Worked example: change in volume per atom and distance to the site's neighbours of point defects in crystals that contain arsenic

Here 9 point defects in crystals that contain arsenic are set out with their change in volume per atom and distance to the site's neighbours. None of these figures is measured: each was computed with r2SCAN in VASP.

| crystal | crystal structure | defect | change in volume (%) | mean distance to neighbours (Å) |
|---|---|---|---|---|
| AlGa4As5 | I-4 | Be-doped, cell of 40 atoms | -1.438 | 2.29 |
| CdSnAs2 | I-42d | 25% Al | -1.134 | 2.48 |
| InAs | zinc blende | 25% Nb | -1.608 | 2.57 |
| Ga2In2As3P | R3m | Hg-doped, cell of 32 atoms | -0.316 | 2.58 |
| SrIn2As2 | P6_3/mmc | Si-doped, cell of 30 atoms | -0.158 | 2.62 |
| In3SbAsP | Pm | 8.33% Cd | -0.628 | 2.64 |
| Ga3SbAs2 | P3m1 | Te-doped, cell of 36 atoms | 0.858 | 2.70 |
| In4Sb2AsP | I-4 | Sn-doped, cell of 32 atoms | 0.030 | 2.79 |
| In2Pt8As | P4/mmm | 6.25% Ag | 0.481 | 2.86 |

- The change in volume per atom and the distance to the site's neighbours broadly rise together: the crystals with a larger change in volume per atom are, for the most part, those with a larger distance to the site's neighbours.
- Compare Be-doped AlGa4As5 with InAs with 25% Nb: Be-doped AlGa4As5 has the larger change in volume per atom, -1.438 % as against -1.608 %, and yet its distance to the site's neighbours (2.29 Å) is smaller than that of InAs with 25% Nb (2.57 Å).
- Of the crystals listed, 6 contain indium. Their mean distance to the site's neighbours is 2.68 Å, against 2.49 Å for the others.